Crystals of space group P2_1/m that contain oxygen compared by lattice parameter c, band gap, density and mean nearest-neighbour distance

This table covers 7 crystals of space group P2_1/m that contain oxygen. Their lattice parameter c, band gap, density and mean nearest-neighbour distance were calculated in VASP at the r2SCAN+D3(BJ) level.

| crystal | c (Å) | band gap (eV) | density (g/cm³) | mean nearest-neighbour distance (Å) |
|---|---|---|---|---|
| CdSnO2 | 7.7497 | 0.6 | 6.485 | 2.114 |
| V2O5 | 7.0423 | 1.8 | 3.863 | 1.698 |
| MgSnO2 | 7.4342 | 2.0 | 4.672 | 2.022 |
| AgCNO | 5.5962 | 3.4 | 4.416 | 1.425 |
| SbAsO4 | 5.3194 | 3.8 | 4.932 | 1.745 |
| ScHO2 | 5.5473 | 4.5 | 3.619 | 1.534 |
| SbPO4 | 5.0579 | 4.6 | 4.484 | 1.610 |

Crystals with a larger mean nearest-neighbour distance tend to have a higher density as well. V2O5 runs against this trend: its mean nearest-neighbour distance is larger than that of AgCNO (1.698 Å against 1.425 Å), yet its density, at 3.863 g/cm³, is lower than the 4.416 g/cm³ of AgCNO. The highest density in the table belongs to CdSnO2 (6.485 g/cm³), the lowest to ScHO2 (3.619 g/cm³).